Calculations with r2SCAN+D4 in the unnamed code give the band gaps of 13 crystals of three elements. The table collects the results. The structures used here come from an earlier relaxation with PBE. The mean atomic mass is not a result of the calculations. It follows directly from the formula.

```
crystal,mean atomic mass (u),band gap (eV)
In3Sb2As (C222_1),110.5,0.000
TmCuAs2 (P4/nmm),95.6,0.000
In3Sb2As (C222),110.5,0.000
Al2PN (P3m1),24.7,0.000
GdCuAs2 (P4/nmm),92.7,0.000
AlIn3As4 (Amm2),83.9,0.347
Ga5As2P3 (R3m),59.1,1.338
AlIn3P4 (Amm2),61.9,1.401
SrMgH4 (Cmc2_1),19.3,3.204
CdSO4 (Pmn2_1),34.7,3.722
Mg3ZnO4 (R-3m),25.3,3.846
SrMgCl4 (Cmc2_1),42.3,5.626
KAlF4 (I-4m2),23.7,7.240
```

Of the crystals listed, 6 contain arsenic. Their mean band gap is 0.281 eV. The mean for the remainder is 3.577 eV. Crystals with a higher mean atomic mass tend to have a smaller band gap. The rule is not strict. Compare AlIn3P4 and Al2PN. The mean atomic mass of AlIn3P4 is higher, at 61.9 u against 24.7 u. Yet its band gap is larger: 1.401 eV against 0.000 eV.